Minimum direct gap and formation energy across crystals of space group Cm

We calculate the minimum direct gap and formation energy of 9 crystals of space group Cm with rVV10, running VASP 6.6.1, and collect the results in this table. Unlike the other columns, the mean atomic mass follows from the formula rather than from the calculations.

```
crystal    minimum direct gap (eV)  formation energy (eV/atom)  mean atomic mass (u)
Ge7SnTe8                      0.54                       −0.13                   103
Ge7SnSe8                      0.86                       −0.29                    79
W2TeSe3                       1.15                       −0.31                   122
Mo2Te2SeS                     0.77                       −0.45                    93
Zr3HfSe12                     0.42                       −1.01                    87
CdSnO2                        1.55                       −1.22                    66
GePb3O4                       1.55                       −1.24                    95
GeSnO2                        1.77                       −1.26                    56
SnPbO2                        1.48                       −1.29                    89
```

- In most cases, a crystal whose formation energy is higher has a smaller minimum direct gap.
- Ge7SnSe8 and Zr3HfSe12 run against this tendency: Ge7SnSe8 has the higher formation energy (−0.29 eV/atom against −1.01 eV/atom), yet its minimum direct gap is larger (0.86 eV against 0.42 eV).
- Averaged over the 4 crystals that contain oxygen, the minimum direct gap comes to 1.59 eV. The other crystals give a mean of 0.75 eV.
- Zr3HfSe12 shows the smallest minimum direct gap (0.42 eV), while GeSnO2 shows the largest (1.77 eV).